Density of states near the Fermi level, mean nearest-neighbour distance and formation energy for crystals that contain tungsten

For 9 crystals that contain tungsten I ran vdW-DF-C09 calculations in SIESTA 5.4.2. The table shows the resulting density of states near the Fermi level, mean nearest-neighbour distance and formation energy. Keep in mind that these calculations say nothing about whether every crystal here can be made. Some are only hypothetical.

\begin{tabular}{lrrr}
\hline
crystal & DOS within 0.2 eV of the Fermi level (states/eV per atom) & mean nearest-neighbour distance (Å) & formation energy (eV/atom) \\
\hline
WAs2 (I4/mmm) & 0.7 & 2.68 & 0.25 \\
Ti4AlW2Sn (R-3m) & 0.5 & 2.72 & -0.24 \\
HfWSi (Ima2) & 0.5 & 2.60 & -0.45 \\
ReWSe2S2 (P3m1) & 0.5 & 2.46 & -0.53 \\
TiWN (Cm) & 0.4 & 2.07 & -1.17 \\
HfTiWN3 (Imm2) & 0.4 & 2.14 & -1.64 \\
VWO4 (P-6m2) & 0.4 & 1.99 & -2.29 \\
TaWO4 (P-6m2) & 0.5 & 2.06 & -2.35 \\
NbWO4 (I-4m2) & 0.2 & 1.99 & -2.43 \\
\hline
\end{tabular}

Crystals with a larger mean nearest-neighbour distance mostly have a higher formation energy as well, though not in every case. I'd point to Ti4AlW2Sn and WAs2 as one exception. The mean nearest-neighbour distance is 2.72 Å for Ti4AlW2Sn and 2.68 Å for WAs2, while the formation energy is -0.24 eV/atom for Ti4AlW2Sn and 0.25 eV/atom for WAs2, so the formation energy of Ti4AlW2Sn is lower despite its larger mean nearest-neighbour distance. TiWN and TaWO4 are a good example that a similar mean nearest-neighbour distance doesn't mean a similar formation energy. The mean nearest-neighbour distance values are 2.07 Å and 2.06 Å, the formation energy values -1.17 eV/atom and -2.35 eV/atom.